The values in the table were obtained from optB88-vdW calculations in CP2K and cover the defect formation energy, maximum shift of a host atom and density of states near the Fermi level of 6 point defects in crystals that contain tellurium.

```
crystal     crystal structure                                                defect  defect formation energy (eV)  max. shift of a host atom (Å)  DOS within 0.4 eV of the Fermi level (states/eV per atom)
TaWTeS3                  P3m1                      W interstitial, cell of 25 atoms                         1.135                            3.1                                                       0.38
Zr2HfNbTe8               C2/m            Te vacancy (site 2 of 4), cell of 23 atoms                         2.798                            0.6                                                       0.47
GeSb2Te4                 R-3m                          Ge vacancy, cell of 27 atoms                         0.732                            0.6                                                       0.46
HfSnTe4                  Imma  Te vacancy (next to 1 Hf and 2 Sn), cell of 23 atoms                         0.658                            0.5                                                       0.48
NbWTeSe3                 P3m1                           W vacancy, cell of 23 atoms                         2.635                            0.3                                                       0.64
Ge3Bi2Te6                 R3m            Te vacancy (site 2 of 6), cell of 32 atoms                         2.023                            0.3                                                       0.36
```

The highest defect formation energy in the table was found for the Te vacancy in Zr2HfNbTe8 (2.798 eV), the lowest defect formation energy for the Te vacancy in HfSnTe4 (0.658 eV). Comparing the maximum shift of a host atom with the defect formation energy gave no clear pattern for the crystals in the table.

The defects were neutral, and their energies referred to atoms exchanged with the pure elements.